## Crystals that contain nitrogen: density, maximum zone-centre phonon frequency without LO shift and minimum optical phonon frequency

Using SIESTA with vdW-DF-cx, we calculated the density, maximum zone-centre phonon frequency without LO shift and minimum optical phonon frequency of 9 crystals that contain nitrogen. The results are tabulated here.

\begin{tabular}{lrrrr}
\hline
crystal & structure & density (g/cm³) & max. phonon at Γ, no LO shift (cm⁻¹) & min. optical phonon at Γ (cm⁻¹) \\
\hline
In2SbN & P-4m2 & 6.186 & 380.9 & 44.98 \\
AlAsPN & P-6m2 & 3.639 & 461.9 & -255.55 \\
Zn2BrN & P3m1 & 5.267 & 588.3 & 78.71 \\
Zn2NCl & P3m1 & 4.532 & 592.0 & 89.41 \\
Sc5InN6 & P4/mmm & 5.063 & 642.6 & -105.71 \\
ZnSiN2 & P-6m2 & 4.366 & 717.8 & -242.02 \\
ZnGeN2 & P3m1 & 5.829 & 752.1 & 112.02 \\
AlBSbN & P-6m2 & 4.365 & 913.9 & -279.47 \\
Cu4BN2Cl & P4/mmm & 5.668 & 1340.9 & 22.34 \\
\hline
\end{tabular}

A higher density mostly goes with a higher minimum optical phonon frequency, though not in every case. An exception is Cu4BN2Cl, whose density of 5.668 g/cm³ exceeds that of Zn2NCl (4.532 g/cm³), yet whose minimum optical phonon frequency (22.34 cm⁻¹) is lower than that of Zn2NCl (89.41 cm⁻¹). We find the lowest density for AlAsPN, 3.639 g/cm³, and the highest for In2SbN, 6.186 g/cm³.

Imaginary phonon frequencies appear in the table with a negative sign, and they mark the structure as not stable in this form.